### Comparing crystals that contain molybdenum by mean nearest-neighbour distance and formation energy

Below you will find 18 crystals that contain molybdenum. Their mean nearest-neighbour distance and formation energy were calculated with PBEsol, and VASP was the program used.

```
crystal            mean nearest-neighbour distance (Å)  formation energy (eV/atom)
RhMo7 (Amm2)                                    2.5984                      0.2334
Re3Mo (P-6m2)                                   2.7259                      0.1234
TaNbMo4 (F-43m)                                 2.7567                      0.0803
Co3IrMo4 (Pmm2)                                 2.5979                     -0.0752
Nb2AlCo7Mo3 (R3m)                               2.4415                     -0.1509
NbAlMo (P3m1)                                   2.7121                     -0.1597
AlGaMo6 (Pm-3)                                  2.5312                     -0.2191
Ti3Co8Mo (R3m)                                  2.4330                     -0.2513
Mo4SiGe7 (Pm)                                   2.5670                     -0.2709
Ti2RuMo2 (I4/mmm)                               2.6451                     -0.4272
InMo3Se3 (P6_3/m)                               2.6968                     -0.4368
CoWMoB2 (Cmmm)                                  2.1011                     -0.4529
Ta4MoC5 (R-3m)                                  2.2072                     -0.5168
YMoSi (P4/nmm)                                  2.7049                     -0.5827
CrMoP2 (P-6m2)                                  2.3534                     -0.6422
Ta2WMoN4 (P-6m2)                                2.1877                     -0.8546
MoTeO6 (P2_1/m)                                 1.8533                     -1.3916
Ga3WMo2O12 (C2/m)                               1.9130                     -2.0329
```

Looking down the column, RhMo7 has the highest formation energy in the table (0.2334 eV/atom), while Ga3WMo2O12 has the lowest (-2.0329 eV/atom). Next, compare mean nearest-neighbour distance and formation energy. In this table, a larger mean nearest-neighbour distance usually goes along with a higher formation energy. Exceptions do occur, such as YMoSi compared with Nb2AlCo7Mo3. With 2.7049 Å against 2.4415 Å, YMoSi has the larger mean nearest-neighbour distance, but its formation energy (-0.5827 eV/atom) is lower than that of Nb2AlCo7Mo3 (-0.1509 eV/atom). Splitting the table into two groups helps. Those that contain tungsten, 3 crystals in all, average -1.1135 eV/atom in formation energy, compared with -0.3125 eV/atom for the rest.

Whether all of these crystals can be made is not something these calculations show. Some of them exist only on paper.